Here we turn to 13 phosphorus vacancies, whose defect formation energy and density of states near the Fermi level were calculated with r2SCAN. All calculations were made in GPAW, and the table below sets out the results.

| crystal | crystal structure | defect | defect formation energy (eV) | DOS within 0.4 eV of the Fermi level (states/eV per atom) |
|---|---|---|---|---|
| TaWMoP3 | P3m1 | P vacancy (next to 3 Mo and 3 Ta), cell of 23 atoms | 3.7 | 0.494 |
| SrPd2AsP | I4mm | P vacancy, cell of 24 atoms | 1.5 | 0.414 |
| AlInB2P4 | R3m | P vacancy (next to 1 Al and 3 B), cell of 31 atoms | 3.5 | 0.126 |
| Hf2Nb2PC2N | I4/mmm | P vacancy, cell of 31 atoms | −0.4 | 0.372 |
| Al4Bi2SbP | P3m1 | P vacancy, cell of 31 atoms | 3.5 | 0.138 |
| In3AsPN | P3m1 | P vacancy, cell of 23 atoms | 2.2 | 0.180 |
| Y3InP4 | Pm-3m | P vacancy (next to 2 In and 4 Y), cell of 31 atoms | 2.0 | 0.208 |
| ZrRuP | P-62m | P vacancy (next to 6 Ru and 3 Zr), cell of 26 atoms | 2.2 | 0.429 |
| Ta2WMoP4 | Cm | P vacancy (next to 1 Mo, 2 Ta and 3 W), cell of 23 atoms | 3.7 | 0.475 |
| Al2InPN2 | P3m1 | P vacancy, cell of 23 atoms | 2.6 | 0.117 |
| B3PN2 | P3m1 | P vacancy, cell of 23 atoms | 2.4 | 0.134 |
| Nb4AsP3 | Pmm2 | P vacancy (site 3 of 3), cell of 31 atoms | 4.4 | 0.341 |
| LiNi2P2 | I4/mmm | P vacancy, cell of 24 atoms | 2.6 | 0.517 |

One looks in vain here for a clear link between the defect formation energy and the density of states near the Fermi level. Of all the crystals in the table, the P vacancy in Nb4AsP3 has the highest defect formation energy, 4.4 eV, and the P vacancy in Hf2Nb2PC2N the lowest, −0.4 eV.

Here the defects carry no charge, and atoms added or removed are exchanged with the pure elements.